Poisson's ratio, longitudinal speed of sound and minimum optical phonon frequency of crystals that contain zinc

The following table covers 10 crystals that contain zinc and gives their Poisson's ratio, longitudinal speed of sound and minimum optical phonon frequency as calculated with MACE-MPA-0 in MACE 0.3.16.

```
crystal      structure  Poisson's ratio  longitudinal speed of sound (km/s)  min. optical phonon at Γ (cm⁻¹)
ZrZn2Al         P4/mmm             0.23                                 6.0                           120.03
EuZn2AsP          P3m1             0.28                                 4.1                            77.46
Zn2Al3InO8        R-3m             0.29                                 7.5                           128.48
ZnAl3GaCdO8        R3m             0.31                                 7.2                           145.31
ZnIn4CuO8        F-43m             0.32                                 5.4                            72.50
Zn2GePbO6           R3             0.33                                 5.8                           100.45
ZnNiSe2           R-3m             0.33                                 4.4                            64.33
ZnCu5O6           Amm2             0.34                                 4.9                            40.17
ScZn3InO6          R3m             0.34                                 6.0                            53.60
Zn4CdO5            R3m             0.37                                 5.3                            40.73
```

ZnAl3GaCdO8 has the highest minimum optical phonon frequency in the table, at 145.31 cm⁻¹, and ZnCu5O6 the lowest, at 40.17 cm⁻¹. Crystals with a higher minimum optical phonon frequency mostly have a lower Poisson's ratio. The trend fails for ZnAl3GaCdO8 against ZrZn2Al: ZnAl3GaCdO8 leads in minimum optical phonon frequency (145.31 cm⁻¹ against 120.03 cm⁻¹), but its Poisson's ratio is higher (0.31 against 0.23). The mean minimum optical phonon frequency is 131.27 cm⁻¹ over the 3 crystals that contain aluminium and 64.18 cm⁻¹ over the others.